Using PBE in CP2K 2026.2, we obtain the work function and density of states near the Fermi level of 15 films with (100) faces that contain arsenic. The table below lists the results. A relaxation with PBEsol provides the crystal structures used here.

| crystal | crystal structure | film | work function (eV) | DOS within 0.2 eV of the Fermi level (states/eV per atom) |
|---|---|---|---|---|
| LaRu2As2(100) | I4/mmm | 4.2 Å | 3.6 | 0.937 |
| LaMnAs(100) | P4/nmm | 8.0 Å | 2.6 | 0.852 |
| In2WMoAs2(100) | C2/m | 9.3 Å | 4.0 | 0.743 |
| LaNi2As2(100) | P4/nmm | 8.4 Å | 3.9 | 0.661 |
| ZrCuSiAs(100) | P4/nmm | 3.6 Å | 4.8 | 0.645 |
| InPt2As(100) | Pmn2_1 | 3.7 Å | 4.3 | 0.633 |
| Cr2AlAs(100) | P2_1 | 4.7 Å | 4.2 | 0.621 |
| SrRu2As2(100) | I4/mmm | 6.2 Å | 4.0 | 0.585 |
| MoAs2(100) | C2/m | 11.9 Å | 4.5 | 0.578 |
| Nb3Si3GeAs2(100) | – | 10 Å, Ge at the surface | 4.5 | 0.549 |
| SrNiAgAs2(100) | I-4m2 | 6.4 Å | 3.9 | 0.497 |
| TaNbAsP(100) | Imm2 | 10.1 Å | 4.8 | 0.476 |
| Ta2AsP(100) | Imm2 | 6.7 Å | 4.9 | 0.457 |
| Nb3Si3As2N(100) | – | 10 Å, N at the surface | 4.5 | 0.388 |
| Cu2As(100) | P4/nmm | 9.4 Å | 4.8 | 0.304 |

The work function and the density of states near the Fermi level largely run against each other: a larger work function usually comes with a lower density of states near the Fermi level. An exception is ZrCuSiAs(100): its work function of 4.8 eV is larger than that of SrNiAgAs2(100) (3.9 eV), while its density of states near the Fermi level of 0.645 states/eV per atom is higher than that of SrNiAgAs2(100) (0.497 states/eV per atom). Splitting the table, we find a mean density of states near the Fermi level of 0.817 states/eV per atom for the 3 crystals that contain lanthanum and of 0.540 states/eV per atom for the rest. LaRu2As2(100) has the highest density of states near the Fermi level in the table, 0.937 states/eV per atom, and Cu2As(100) has the lowest, 0.304 states/eV per atom.